VASP 6.6.1 calculations at the LDA level gave the density and volume per atom of the 9 crystals with the fcc structure listed here.

```
crystal  density (g/cm³)  volume per atom (Å³)
Se                  6.90                 19.00
Al                  2.83                 15.81
Tl                 12.47                 27.22
Si                  3.34                 13.96
Fe                  9.66                  9.60
Ru                 12.72                 13.19
Ho                  9.90                 27.65
Nb                  8.69                 17.76
Br                  5.78                 22.96
```

Across these entries, volume per atom and density vary without a clear connection. Density is the mean atomic mass divided by the volume per atom. With mass in u and volume in Å³, multiplying by 1.6605 gives g/cm³. The volume per atom is largest for Ho (27.65 Å³) and smallest for Fe (9.60 Å³).

LDA usually gives volumes slightly smaller than measured, and so densities slightly too high.